# Crystals of space group Pmn2_1 and their calculated density and mean nearest-neighbour distance

For 9 crystals of space group Pmn2_1, the density and mean nearest-neighbour distance given below were obtained from PET-MAD-S 1.6 calculations performed with UPET. The values of the mean atomic mass derive from the formula of each crystal, not from the calculations.

| crystal | density (g/cm³) | mean nearest-neighbour distance (Å) | mean atomic mass (u) |
|---|---|---|---|
| GaBPN | 4.5 | 1.7708 | 31 |
| Al2AsN | 3.8 | 2.0342 | 36 |
| MgPbF4 | 6.6 | 2.1084 | 51 |
| VWCN | 11.3 | 2.1322 | 65 |
| NbWCN | 11.7 | 2.1903 | 76 |
| TaWCN | 15.2 | 2.1934 | 98 |
| AuRuGe2 | 11.2 | 2.4745 | 111 |
| In2SbAs | 5.6 | 2.6865 | 107 |
| ZnCdTe2 | 5.7 | 2.6930 | 108 |

The mean nearest-neighbour distance tends to be larger where the mean atomic mass is higher, although the trend is not strict. Not all crystals follow this pattern. The mean atomic mass is higher for AuRuGe2 (111 u) than for In2SbAs (107 u), whereas the mean nearest-neighbour distance of AuRuGe2 (2.4745 Å) is smaller than that of In2SbAs (2.6865 Å).

The largest mean nearest-neighbour distance in the table is that of ZnCdTe2, at 2.6930 Å, whereas GaBPN, at 1.7708 Å, has the smallest. Down the group, the mean nearest-neighbour distance increases at each step: VWCN 2.1322 Å, NbWCN 2.1903 Å, TaWCN 2.1934 Å.